Using B3LYP in VASP, we computed the band gaps of 12 crystals that contain silicon. The table summarizes these results. The crystal structures were relaxed beforehand with PBE. We list the mean atomic mass for reference. It derives from the formula, not from the calculations.

| crystal | structure | mean atomic mass (u) | band gap (eV) |
|---|---|---|---|
| In2Si2O7 | C2/m | 36.16 | 4.8 |
| SiGe | zinc blende | 50.36 | 1.8 |
| SnSiO4 | C222_1 | 35.13 | 4.9 |
| SnSiO4 | F-43m | 35.13 | 4.9 |
| SiSn | Pmma | 73.40 | 0.4 |
| HfSiO4 | P-4m2 | 45.10 | 4.1 |
| HfTiSi2C4 | P3m1 | 41.32 | 2.3 |
| ZrSi2O6 | C222 | 27.04 | 6.9 |
| TiPtSi | half-Heusler | 90.34 | 2.1 |
| SiO2 | P6_222 | 20.03 | 7.6 |
| CdSiAs2 | I-42d | 72.58 | 1.4 |
| MgSi2GeO6 | R3 | 24.91 | 5.1 |

At 7.6 eV, SiO2 shows the largest band gap of the set. SiSn shows the smallest, with 0.4 eV. A larger band gap usually goes with a lower mean atomic mass in this set. The trend does not hold for TiPtSi and CdSiAs2. TiPtSi has a band gap of 2.1 eV, which is larger than the 1.4 eV of CdSiAs2. Its mean atomic mass of 90.34 u is still higher than the 72.58 u of CdSiAs2.